Density of states near the Fermi level, change in volume per atom and distance to the site's neighbours, computed for point defects in crystals that contain bismuth

Below you'll find the density of states near the Fermi level, change in volume per atom and distance to the site's neighbours of 20 point defects in crystals that contain bismuth. Everything was calculated in the unnamed plane-wave code at the PBEsol level.

| crystal | crystal structure | defect | DOS within 0.4 eV of the Fermi level (states/eV per atom) | change in volume (%) | mean distance to neighbours (Å) |
|---|---|---|---|---|---|
| Ba2Ag2BiP | P-6m2 | 12.5% Cs | 0.108 | 2.2 | 3.630 |
| Al2BiP | R-3m | 12.5% Hf, −1.2% biaxial strain in the (0001) plane | 0.466 | −0.1 | 2.555 |
| CaCdBiF | P4/nmm | Se-doped, cell of 32 atoms | 0.131 | 1.0 | 2.983 |
| AlGa4Bi5 | Cm | Si-doped, cell of 30 atoms | 0.134 | 0.4 | 2.723 |
| Pt2Bi3 | P6_3/mmc | 4.17% Pb | 0.500 | −0.1 | 2.868 |
| Hf4BiAsP2 | P-6m2 | Ta-doped, cell of 32 atoms | 0.255 | −0.6 | 2.463 |
| NiAuSn6Bi2 | C2 | 16.7% In | 0.454 | −0.6 | 3.038 |
| Ag3BiTe4 | C2/m | Sb-doped, cell of 24 atoms | 0.430 | −0.5 | 2.959 |
| Ag4SnBi | F-43m | Si-doped, cell of 24 atoms | 0.342 | −2.1 | 3.286 |
| Bi | R-3m | Ag-doped, cell of 32 atoms | 0.366 | −3.3 | 3.014 |
| Ba2Mn2Bi2O | P6_3/mmc | 25% Ga | 0.397 | 0.4 | 1.960 |
| In2Ni6BiSb | Pmm2 | 16.7% Mn | 0.718 | 2.6 | 2.621 |
| Th5Bi3 | P6_3/mcm | 16.7% Sn | 1.179 | −0.4 | 3.403 |
| LaBi2 | Cmce | Zr-doped, cell of 24 atoms | 0.414 | −1.8 | 3.266 |
| RbFe2Bi2 | I4/mmm | 25% Sb | 0.533 | −1.2 | 2.610 |
| Bi2Se | P-3m1 | Cl-doped, cell of 36 atoms | 0.454 | 1.1 | 3.211 |
| BaBiO3 | C2/m | La-doped, cell of 30 atoms | 0.118 | 0.2 | 2.431 |
| In5Bi2P3 | I-4m2 | 10% Si | 0.142 | −2.4 | 2.487 |
| GaFe6Bi | P-6m2 | Ni-doped, cell of 24 atoms | 0.817 | −0.2 | 2.624 |
| FeBi2 | I4/mcm | Cd-doped, cell of 24 atoms | 0.894 | −1.5 | 3.307 |

Th5Bi3 with 16.7% Sn has the highest density of states near the Fermi level here, 1.179 states/eV per atom. At the other end is Ba2Ag2BiP with 12.5% Cs, with 0.108 states/eV per atom. Sorting by distance to the site's neighbours doesn't put density of states near the Fermi level in any recognisable order here. If you only looked at distance to the site's neighbours, you'd call Zr-doped LaBi2 (3.266 Å) and Cd-doped FeBi2 (3.307 Å) alike. Their density of states near the Fermi level of 0.414 states/eV per atom and 0.894 states/eV per atom says otherwise.